# Crystals of space group Pm-3m: formation energy and mean nearest-neighbour distance

For 7 crystals of space group Pm-3m, we calculated formation energy and mean nearest-neighbour distance with optB88-vdW, using CP2K. The results are given in the following table. Only the mean atomic mass is not a calculated quantity here. It is fixed by the formula.

```
crystal   formation energy (eV/atom)  mean nearest-neighbour distance (Å)  mean atomic mass (u)
Ba3PbS4                       −1.982                               3.1851                 93.43
Ba3SnS4                       −1.917                               3.1751                 82.37
Ba3GeS4                       −1.790                               3.1483                 76.61
Y3GaC                         −0.571                               2.6260                 69.69
Y3AlC                         −0.530                               2.6401                 61.14
Mg3ZnSe4                      −1.083                               2.7549                 56.77
Sc3AlC                        −0.709                               2.4344                 34.77
```

Of all entries, Ba3PbS4 shows the lowest formation energy, −1.982 eV/atom, and Y3AlC the highest, −0.530 eV/atom. The mean nearest-neighbour distance and the formation energy tend to move in opposite directions: a larger mean nearest-neighbour distance usually comes with a lower formation energy. An exception is found in Y3AlC and Sc3AlC. The mean nearest-neighbour distance is 2.6401 Å for Y3AlC and 2.4344 Å for Sc3AlC, so Y3AlC has the larger mean nearest-neighbour distance, while its formation energy, −0.530 eV/atom, is higher than that of Sc3AlC, −0.709 eV/atom.